Listed are 11 phosphorus vacancies together with their maximum shift of a host atom, outward shift of the neighbours and defect formation energy. The numbers come from calculations with PBE, run in VASP.

```
crystal     crystal structure                                                              defect  max. shift of a host atom (Å)  mean outward shift of neighbours (Å)  defect formation energy (eV)
LaNi2P2                I4/mmm                                         P vacancy, cell of 24 atoms                           0.35                                  0.28                           2.3
Ca3PCl3                 Pm-3m                                         P vacancy, cell of 27 atoms                           0.05                                  0.05                           4.3
AlAuPt10P2               Pmmm                                         P vacancy, cell of 27 atoms                           0.08                                 −0.06                           2.8
CaAgP                   P-62m                 P vacancy (next to 6 Ag and 3 Ca), cell of 26 atoms                           0.09                                 −0.06                           2.0
In6P5N                   C222                           P vacancy (site 1 of 3), cell of 23 atoms                           0.27                                 −0.12                           2.1
MgSiP2                  I-42d                                         P vacancy, cell of 31 atoms                           0.27                                 −0.16                           3.0
CuSi2P3                  P3m1                 P vacancy (next to 1 Cu and 3 Si), cell of 23 atoms                           0.40                                 −0.19                           1.0
GaInAsP                   R3m                                         P vacancy, cell of 27 atoms                           0.41                                 −0.20                           2.4
Na2Re2AsP                P4mm  P vacancy, +3% biaxial strain in the (001) plane, cell of 23 atoms                           0.51                                 −0.27                           3.6
In4SbAsP2                 R3m                           P vacancy (site 1 of 2), cell of 31 atoms                           1.25                                 −0.30                           1.6
Si3P4                   I-43d                                         P vacancy, cell of 27 atoms                           0.36                                 −0.33                           1.9
```

The largest maximum shift of a host atom in the table belongs to the P vacancy in In4SbAsP2, at 1.25 Å. At the other end, the P vacancy in Ca3PCl3 has the smallest maximum shift of a host atom, at 0.05 Å. As a rough rule in this set, the larger the outward shift of the neighbours, the smaller the maximum shift of a host atom, with some pairs breaking the pattern. A case that breaks the pattern is the P vacancy in LaNi2P2. Its outward shift of the neighbours of 0.28 Å is larger than the −0.06 Å of the P vacancy in AlAuPt10P2, and yet its maximum shift of a host atom, at 0.35 Å, is larger than the 0.08 Å of the P vacancy in AlAuPt10P2.

For the defect energies, the defects are neutral and the reference for exchanged atoms is the pure elements.